# Effective electron mass, band gap and volume per atom in a set of crystals that contain oxygen

We calculated the effective electron mass, band gap and volume per atom of 13 crystals that contain oxygen with r2SCAN in VASP 6.6.1, and the table collects the results.

<table>
<tr><th>crystal</th><th>structure</th><th>electron mass (mₑ)</th><th>band gap (eV)</th><th>volume per atom (Å³)</th></tr>
<tr><td>Ba2Sb2O5</td><td>P2_1/c</td><td>0.567</td><td>2.046</td><td>17.87</td></tr>
<tr><td>MoPbO4</td><td>I4_1/a</td><td>1.033</td><td>3.010</td><td>14.97</td></tr>
<tr><td>YBiO3</td><td>P3m1</td><td>0.547</td><td>2.951</td><td>14.57</td></tr>
<tr><td>Y2O3</td><td>Pbcn</td><td>1.163</td><td>4.897</td><td>14.10</td></tr>
<tr><td>WMoO6</td><td>Amm2</td><td>0.466</td><td>1.773</td><td>14.08</td></tr>
<tr><td>ScAgO2</td><td>P6_3/mmc</td><td>0.593</td><td>2.559</td><td>13.86</td></tr>
<tr><td>Na3LiO2</td><td>Pn-3m</td><td>0.412</td><td>3.160</td><td>12.60</td></tr>
<tr><td>Ba2ZnB2O6</td><td>R-3m</td><td>0.458</td><td>4.472</td><td>12.51</td></tr>
<tr><td>MgSn2TeO6</td><td>Fm-3m</td><td>0.305</td><td>2.641</td><td>12.46</td></tr>
<tr><td>ZrSnO4</td><td>Pnc2</td><td>0.580</td><td>3.784</td><td>12.21</td></tr>
<tr><td>MgZn2O3</td><td>P6_3mc</td><td>0.258</td><td>1.870</td><td>11.85</td></tr>
<tr><td>Mg4SiSnO8</td><td>P3m1</td><td>0.453</td><td>3.687</td><td>11.21</td></tr>
<tr><td>ZnTeO4</td><td>P2/c</td><td>0.265</td><td>1.455</td><td>11.16</td></tr>
</table>

The effective electron mass ranges from 0.258 mₑ for MgZn2O3 to 1.163 mₑ for Y2O3. Comparing any two crystals, the one with the larger volume per atom usually has the larger effective electron mass too. Ba2Sb2O5 and Y2O3 go against this tendency: Ba2Sb2O5 has the larger volume per atom (17.87 Å³ against 14.10 Å³), yet its effective electron mass, 0.567 mₑ, is smaller than that of Y2O3, 1.163 mₑ. A mean effective electron mass of 0.327 mₑ holds for the 3 crystals that contain zinc, against 0.612 mₑ for the rest. The volume per atom is 14.10 Å³ for Y2O3 and 14.08 Å³ for WMoO6, nearly the same. The effective electron mass, however, is 1.163 mₑ for Y2O3 and 0.466 mₑ for WMoO6.